For 7 crystals of space group P3m1, the elastic constant C13, elastic constant C33 and density were calculated with PBEsol using the unnamed plane-wave code, and the results are given below. The mean atomic mass is not a calculated result but follows from the formula.

```
crystal     C13 (GPa)  C33 (GPa)  mean atomic mass (u)  density (g/cm³)
Al2GaN3           101        372                 27.62              4.3
Ti3TaAl2N2        104        322                 50.82              6.5
ScIn3N4            98        194                 55.68              6.1
TaNbMoP3          169        445                 77.12              8.5
SrZnCdAs2          34         91                 83.05              5.9
ZrAl2W3C2         148        329                 90.09             10.8
Hg6TeSeS4          39         88                128.20              7.8
```

The elastic constant C33 and the elastic constant C13 tend to rise together: a higher elastic constant C33 usually goes with a higher elastic constant C13. Al2GaN3 and Ti3TaAl2N2 go against this tendency. The elastic constant C33 of Al2GaN3 is higher (372 GPa against 322 GPa), yet its elastic constant C13 is lower: 101 GPa against 104 GPa. The highest elastic constant C33 in the table belongs to TaNbMoP3, at 445 GPa, and the lowest to Hg6TeSeS4, at 88 GPa.